**Overview of elastic constant C33, elastic constant C12, formation energy and elastic constant C44 for crystals of space group P-6m2**

For 13 crystals of space group P-6m2, the table lists elastic constant C33, elastic constant C12, formation energy and elastic constant C44. These are calculated values, obtained with PET-OMat-S in UPET.

| crystal | C33 (GPa) | C12 (GPa) | formation energy (eV/atom) | C44 (GPa) |
|---|---|---|---|---|
| Cr4GaInC2 | 258 | 66.1 | −0.08 | 99.5 |
| Zr3Hf2In | 180 | 67.5 | −0.07 | 40.5 |
| GaCu6Bi | 161 | 79.5 | 0.10 | 43.5 |
| Ti4AlCoN2 | 286 | 90.3 | −1.09 | 71.4 |
| Mn2In2N3Cl3 | 77 | 104.0 | −0.15 | 14.2 |
| Ti2Ta2VN5 | 733 | 141.5 | −1.32 | 159.6 |
| Ni7Sn4 | 239 | 144.1 | −0.18 | 32.2 |
| TiNbN2 | 695 | 151.5 | −1.34 | 154.6 |
| Mn6PtIr | 299 | 154.2 | −0.20 | 120.3 |
| Mn2CoRhGe2 | 169 | 157.7 | −0.25 | 28.9 |
| Ta4Cr3WN8 | 663 | 170.1 | −0.76 | 124.2 |
| CrMo3N4 | 745 | 196.8 | −0.49 | 187.6 |
| TaW4N5 | 535 | 202.7 | −0.40 | 91.3 |

Of all the crystals here, GaCu6Bi has the highest formation energy (0.10 eV/atom) and TiNbN2 the lowest (−1.34 eV/atom). There is a general tendency for the formation energy to be lower where the elastic constant C33 is higher. Cr4GaInC2 has a higher elastic constant C33 than Mn2CoRhGe2 (258 GPa against 169 GPa), but its formation energy, −0.08 eV/atom, is higher than that of Mn2CoRhGe2, −0.25 eV/atom.